**Calculated mean nearest-neighbour distance and effective hole mass of sheets that contain germanium**

The table lists the mean nearest-neighbour distance and effective hole mass of 11 sheets that contain germanium, calculated with PBEsol in GPAW.

```
crystal	mean nearest-neighbour distance (Å)	hole mass (mₑ)
GeTe	2.70	0.071
Ge5SnSe3S3	2.46	0.170
ScGe2SbSe5	2.73	0.247
GeAs	2.45	0.312
GeSn3Se7S	2.61	0.341
Ge2Sn2Se3S5	2.48	0.353
ScGeBiSe4	2.74	0.360
GeSnBi4Te8	3.02	0.562
GeS2	2.24	0.665
GeBiSbS4	2.68	0.675
Ge5SnSe3O3	2.09	0.734
```

The data give no consistent trend linking mean nearest-neighbour distance to effective hole mass. Among the listed crystals, effective hole mass is largest for Ge5SnSe3O3 (0.734 mₑ) and smallest for GeTe (0.071 mₑ).